This entry records ionisation energy and minimum direct gap for 9 films that contain aluminium. None of the values are measured: each comes from a PBE+D3(BJ) calculation in GPAW 26.7.0. The geometries used here come from an earlier relaxation with LDA.

| crystal | crystal structure | film | ionisation energy (eV) | minimum direct gap (eV) |
|---|---|---|---|---|
| AlN(10-10) | wurtzite | 16.1 Å | 5.6 | 2.9 |
| Al4As3P(10-10) | – | 14 Å, P at the surface | 5.5 | 1.7 |
| AlAs(10-10) | – | 14 Å, As at the surface | 5.3 | 1.7 |
| AlInAsP(11-20) | R3m | 8.1 Å | 5.3 | 1.6 |
| Al2InAs3(100) | I-4m2 | 8.2 Å | 5.1 | 1.5 |
| GaAlP2(11-20) | P3m1 | 5.7 Å | 5.6 | 1.3 |
| Al4As3N(10-10) | – | 14 Å, N at the surface | 4.7 | 1.0 |
| AlIn2As2P(010) | Cm | 6.2 Å | 5.2 | 0.9 |
| Al4SbAs3(10-10) | – | 14 Å, Sb at the surface | 4.4 | 0.8 |

Of the crystals listed, AlN(10-10) has the largest minimum direct gap, at 2.9 eV, whilst Al4SbAs3(10-10) has the smallest, at 0.8 eV. There is a general tendency in the table for a higher ionisation energy to go with a larger minimum direct gap, although it does not hold for every pair. It does not hold for GaAlP2(11-20) against AlAs(10-10): ionisation energy 5.6 eV against 5.3 eV, but minimum direct gap 1.3 eV against 1.7 eV, so the minimum direct gap of GaAlP2(11-20) is smaller.